Each row of the table is one of 8 crystals of the CdI2 type. The columns hold formation energy, lattice parameter a and density. These were obtained from calculations with r2SCAN in the unnamed plane-wave code.

```
crystal,formation energy (eV/atom),a (Å),density (g/cm³)
Cu2Au,0.0624,2.762,12.93
LiCu2,0.0163,2.535,6.22
Li2F,-1.9908,2.849,1.54
Al2Cu,-0.0992,2.822,4.56
LiAu2,-0.3430,2.846,13.74
V2C,-0.6016,2.877,5.86
LiAg2,-0.0900,2.869,7.47
Ta2C,-0.7315,3.110,14.99
```

For Ta2C, the lattice parameter a is 3.110 Å. No other crystal in the table reaches this value. At the other end, LiCu2 has the smallest lattice parameter a, 2.535 Å. In this table, a larger lattice parameter a tends to go with a lower formation energy. The tendency has exceptions. Compare V2C with Li2F. The lattice parameter a is 2.877 Å for V2C and 2.849 Å for Li2F, so it is larger for V2C. The formation energy is -0.6016 eV/atom for V2C and -1.9908 eV/atom for Li2F, which is higher for V2C.